Crystals that contain aluminium compared by volume per atom, static permittivity and minimum optical phonon frequency

Listed below are 10 crystals that contain aluminium with their volume per atom, static permittivity and minimum optical phonon frequency, each worked out in the unnamed plane-wave code with r2SCAN.

| crystal | structure | volume per atom (Å³) | static relative permittivity | min. optical phonon at Γ (cm⁻¹) |
|---|---|---|---|---|
| Al2Cu2TeS3 | C2 | 20.362 | 8.79 | 73 |
| GaAlP2 | P-4m2 | 20.418 | 10.46 | 131 |
| YSc2AlN4 | R3m | 11.393 | 41.82 | 122 |
| AlCuTe2 | I-42d | 27.395 | 10.13 | 61 |
| Al5Ga3N8 | Pm | 10.768 | 8.75 | 127 |
| LiAl3As2Se2 | P-4m2 | 22.974 | 8.42 | 67 |
| AlGa5N6 | P31m | 11.207 | 9.56 | 151 |
| ZnAlAsS | R3m | 21.272 | 9.77 | 74 |
| Al3CuAs2Se2 | P-4m2 | 22.242 | 9.61 | 61 |
| ZnAlGaSe4 | I-4 | 24.211 | 8.99 | 83 |

A larger volume per atom mostly goes with a lower minimum optical phonon frequency in this table, although the trend is not strict. Not all crystals follow this pattern. The volume per atom is larger for GaAlP2 (20.418 Å³) than for YSc2AlN4 (11.393 Å³), whereas the minimum optical phonon frequency of GaAlP2 (131 cm⁻¹) is higher than that of YSc2AlN4 (122 cm⁻¹). Comparing ZnAlGaSe4 with Al2Cu2TeS3 gives a further exception. Although ZnAlGaSe4 has the larger volume per atom of the two (24.211 Å³ versus 20.362 Å³), its minimum optical phonon frequency is higher: 83 cm⁻¹ for ZnAlGaSe4 and 73 cm⁻¹ for Al2Cu2TeS3.

Not all of these crystals are known to be makeable. Calculations like these cannot show that, and some of the crystals exist only on paper.